**Worked example: effective hole mass, heat capacity at 300 K and transverse speed of sound of crystals of three elements**

For this exercise we calculated the effective hole mass, heat capacity at 300 K and transverse speed of sound of 7 crystals of three elements with PBEsol, using VASP, and collected the results in the table.

```
crystal     structure  hole mass (mₑ)  isobaric heat capacity at 300 K (J/(K·mol of atoms))  transverse speed of sound (km/s)
ZnSiAs2         I-42d             0.1                                                 22.56                             3.062
AgGaS2          I-42d             0.3                                                 22.79                             2.137
Mg2HgS3          P3m1             0.4                                                 22.50                             2.039
YScN2            P3m1             0.4                                                 19.68                             3.386
ZrPdSn   half-Heusler             0.6                                                 24.03                             2.717
Rb4ICl3         Pm-3m             1.2                                                 26.57                             1.535
PtSnO4           P2/m             1.9                                                 18.37                             3.139
```

Crystals with a higher transverse speed of sound mostly have a lower heat capacity at 300 K, although this is a tendency rather than a strict rule. Compare ZrPdSn with Mg2HgS3. Although ZrPdSn has the higher transverse speed of sound of the two (2.717 km/s against 2.039 km/s), its heat capacity at 300 K of 24.03 J/(K·mol of atoms) is higher than the 22.50 J/(K·mol of atoms) of Mg2HgS3. Of the crystals in the table, YScN2 has the highest transverse speed of sound, 3.386 km/s, and Rb4ICl3 has the lowest, 1.535 km/s.